I run PBEsol calculations in VASP for 9 films with (001) faces that contain oxygen, and the table shows the resulting band gap, surface energy and electron affinity.

| crystal | crystal structure | film | band gap (eV) | surface energy (J/m²) | electron affinity (eV) |
|---|---|---|---|---|---|
| CaO(001) | rock salt | 7.2 Å | 2.928 | 0.73 | 1.163 |
| ZnO(001) | rock salt | 4.3 Å | 0.791 | 0.75 | 4.471 |
| Ba2ZnO3(001) | C2/c | 6.2 Å | 2.201 | 0.79 | 1.882 |
| Bi2O3(001) | Pccn | 5.6 Å | 1.557 | 0.83 | 4.955 |
| BaCeO3(001) | Pnma | 6.2 Å | 2.079 | 0.86 | 2.760 |
| LiInSi2O6(001) | C2/c | 10.1 Å | 1.649 | 1.31 | 4.424 |
| Mg2ZnO3(001) | C2/m | 17.0 Å | 1.992 | 1.44 | 3.600 |
| MgZn2O3(001) | Immm | 9.0 Å | 0.767 | 1.72 | 5.042 |
| MgSn2O5(001) | Cmcm | 10.2 Å | 1.001 | 1.74 | 5.608 |

I see a tendency for the band gap to be smaller in crystals whose electron affinity is larger. Against this tendency, Bi2O3(001) has a larger electron affinity than ZnO(001) (4.955 eV against 4.471 eV) and yet a larger band gap (1.557 eV against 0.791 eV).